**Computed band gap and mean nearest-neighbour distance of films with (11-20) faces that contain arsenic**

All values in the following table come from PBE calculations in GPAW 26.7.0 and give the band gap and mean nearest-neighbour distance of 10 films with (11-20) faces that contain arsenic.

| crystal | crystal structure | film | band gap (eV) | mean nearest-neighbour distance (Å) |
|---|---|---|---|---|
| PbAs2O6(11-20) | P-31m | 7.5 Å | 2.89 | 1.8703 |
| BeGeAs2(11-20) | R3m | 3.9 Å | 0.96 | 2.2682 |
| AlGa2AsP2(11-20) | P3m1 | 9.8 Å | 0.96 | 2.3920 |
| Ga3AlAs4(11-20) | P3m1 | 8.1 Å | 1.43 | 2.4615 |
| Al2InAs3(11-20) | P3m1 | 8.3 Å | 1.21 | 2.4941 |
| Al2BiAs(11-20) | R3m | 8.6 Å | 0.74 | 2.5501 |
| In3As2P(11-20) | P3m1 | 4.3 Å | 1.63 | 2.5701 |
| Sb2As3(11-20) | – | 10 Å, Sb at the surface | 0.00 | 2.5908 |
| BiAs(11-20) | – | 9 Å, As at the surface | 0.00 | 2.6110 |
| GaAs(11-20) | NiAs type | 7.5 Å | 0.00 | 2.6574 |

GaAs(11-20) shows the largest mean nearest-neighbour distance in this set, 2.6574 Å, and PbAs2O6(11-20) the smallest, 1.8703 Å. There is a general tendency for the band gap to be smaller in crystals whose mean nearest-neighbour distance is larger, with some exceptions. In3As2P(11-20) and BeGeAs2(11-20) break the pattern: In3As2P(11-20) has the larger mean nearest-neighbour distance of the two (2.5701 Å versus 2.2682 Å), and still its band gap (1.63 eV) is larger than that of BeGeAs2(11-20) (0.96 eV). Although the mean nearest-neighbour distance of In3As2P(11-20) (2.5701 Å) is almost equal to that of Sb2As3(11-20) (2.5908 Å), the two crystals differ markedly in band gap: 1.63 eV against 0.00 eV.